Films that contain copper and their calculated surface energy, work function and net spin moment per atom

For 8 films that contain copper, the surface energy, work function and net spin moment per atom given here were obtained from PBE calculations carried out with VASP.

```
crystal          crystal structure    film  surface energy (J/m²)  work function (eV)  net moment per atom (μB)
Fe2CuAuBi2(001)              P-4m2  22.7 Å                    0.4               3.869                     0.856
Na2CuO2(010)                  Immm   6.8 Å                    0.6               3.126                     0.149
MnCuAs(010)                   Pnma   5.5 Å                    0.8               4.442                     1.132
CoCu3Ag(010)                  Imm2   5.5 Å                    1.4               4.425                     0.360
CoCu2(001)                  I4/mmm  16.8 Å                    1.5               4.563                     0.551
Co2Cu4Ag(100)                 C2/m  10.5 Å                    1.7               4.530                     0.495
Co3Cu(111)              Cu3Au type   8.2 Å                    1.8               4.917                     1.309
Co3NiCu(010)                  Imm2   5.3 Å                    2.2               4.716                     1.215
```

There is a general tendency for the net spin moment per atom to be larger in crystals whose work function is larger. This is not without exceptions. CoCu2(001), whose work function of 4.563 eV is larger than that of MnCuAs(010) (4.442 eV), has a net spin moment per atom of 0.551 μB, which is smaller than the 1.132 μB of MnCuAs(010). MnCuAs(010) and CoCu3Ag(010) nearly match in work function, at 4.442 eV and 4.425 eV, but not in net spin moment per atom, where they give 1.132 μB and 0.360 μB.